Using VASP 6.6.1 and PBE0, we calculated the minimum direct gaps for 11 crystals that contain titanium, and the table shows the results. For the geometry, an earlier relaxation with PBE was used. The mean atomic mass is simply worked out from the formula, not calculated like the other properties.

| crystal | structure | mean atomic mass (u) | minimum direct gap (eV) |
|---|---|---|---|
| BaTiO3 | R-3 | 47 | 5.941 |
| HfTi2O6 | C222 | 41 | 6.174 |
| TiO2 | P4_2/mnm | 27 | 4.076 |
| LiTi2SbS6 | R3 | 42 | 1.915 |
| TiC | P6_3mc | 30 | 1.649 |
| Ti2SnPb3O9 | P4/mmm | 65 | 3.698 |
| LiZrTiBiO6 | Cm | 45 | 5.144 |
| BaCaTi2O6 | P4/mmm | 37 | 4.204 |
| TiO2 | P3_221 | 27 | 5.708 |
| Ti2SnPb3O9 | Cm | 65 | 4.126 |
| PbTiO3 | P4mm | 61 | 4.615 |

There is no clear trend linking mean atomic mass and minimum direct gap among these crystals. Of all the crystals here, HfTi2O6 has the largest minimum direct gap (6.174 eV) and TiC the smallest (1.649 eV).